**Results for crystals of space group Pmm2: Debye temperature and Young's modulus**

For 8 crystals of space group Pmm2, the Debye temperature and Young's modulus were calculated with MACE-MPA-0, using MACE 0.3.16, and the results are collected in the table.

```
crystal      elastic Debye temperature (K)  Young's modulus (GPa)
GaIn3P4                                301                  81.59
Fe2Ni6Pd3Pt                            389                 208.36
SrCaZr2O6                              428                 120.38
Ta2WMoC4                               503                 389.86
GaIn3Sb4                               193                  50.52
GaIn3As4                               226                  59.05
Ti2PdPt                                261                 110.73
Be3CdTe3Se                             285                  81.29
```

The Young's modulus and the Debye temperature move mostly in the same direction: a higher Young's modulus usually goes with a higher Debye temperature. Compare Fe2Ni6Pd3Pt with SrCaZr2O6: although Fe2Ni6Pd3Pt has the higher Young's modulus, 208.36 GPa as opposed to 120.38 GPa, its Debye temperature (389 K) is lower than that of SrCaZr2O6 (428 K). Moving one element down its group gives the series GaIn3P4 301 K, GaIn3As4 226 K, GaIn3Sb4 193 K, and the Debye temperature falls throughout.